## Calculated net spin moment per atom and mean nearest-neighbour distance for crystals that contain lanthanum

For this report, 6 crystals that contain lanthanum were studied. Their net spin moment per atom and mean nearest-neighbour distance, as calculated with r2SCAN in VASP 6.6.1, are shown in the table. The mean atomic mass does not come from the calculations, since it is fixed by the chemical formula.

| crystal | structure | net moment per atom (μB) | mean nearest-neighbour distance (Å) | mean atomic mass (u) |
|---|---|---|---|---|
| LaCrO3 | R-3c | 0.000 | 2.0635 | 47.78 |
| La2FeO4 | Fmmm | 0.000 | 2.1476 | 56.81 |
| La2GaRuO6 | I4/m | 0.100 | 2.0692 | 54.46 |
| LaNi4Pd | Cmmm | 0.265 | 2.5149 | 80.02 |
| La2TiCoO6 | Fm-3m | 0.300 | 2.1000 | 48.06 |
| La2AlFeSe6 | Fm-3m | 0.485 | 2.6574 | 83.45 |

Looking at the mean nearest-neighbour distance, the two ends of the range are La2AlFeSe6 with 2.6574 Å and LaCrO3 with 2.0635 Å. When the crystals are compared, those with a larger mean nearest-neighbour distance usually also show a higher mean atomic mass, though there may be exceptions. La2TiCoO6 departs from this tendency: its mean nearest-neighbour distance is larger than that of La2GaRuO6 (2.1000 Å against 2.0692 Å), yet its mean atomic mass is lower (48.06 u against 54.46 u).